Summary of band gaps for crystals that contain germanium

The band gaps of 9 crystals that contain germanium were calculated with Quantum ESPRESSO 7.5 at the revPBE+D3(BJ) level and are collected in the table. Before the calculations, the structures were relaxed using PBEsol. Note on the columns: the mean atomic mass is taken from the formula, not calculated.

| crystal | mean atomic mass (u) | band gap (eV) |
|---|---|---|
| Mg2SiGeO6 (Cm) | 24.53 | 3.59 |
| SiGeO4 (P2_1) | 27.45 | 4.38 |
| SiGeO4 (P2_1/c) | 27.45 | 3.02 |
| SiGeO4 (I4_1md) | 27.45 | 3.18 |
| MgGeN2 (R3m) | 31.24 | 0.34 |
| GeO2 (P3_221) | 34.88 | 3.62 |
| Ge3N4 (P6_3/m) | 39.13 | 2.09 |
| ZnGeN2 (R3m) | 41.51 | 0.00 |
| GeSn (P-3m1) | 95.67 | 0.00 |

Splitting the table, the 5 crystals that contain oxygen give a mean band gap of 3.56 eV, the remainder 0.61 eV. On the whole, the band gap is smaller where the mean atomic mass is higher. The tendency does not hold for GeO2 against SiGeO4 (P2_1/c): the mean atomic mass is higher for GeO2 (34.88 u against 27.45 u), whereas its band gap is larger (3.62 eV against 3.02 eV). SiGeO4 (P2_1) and Mg2SiGeO6 go against the tendency too. Although the mean atomic mass of SiGeO4 (P2_1) (27.45 u) is higher than that of Mg2SiGeO6 (24.53 u), the band gap of SiGeO4 (P2_1) (4.38 eV) is larger than that of Mg2SiGeO6 (3.59 eV).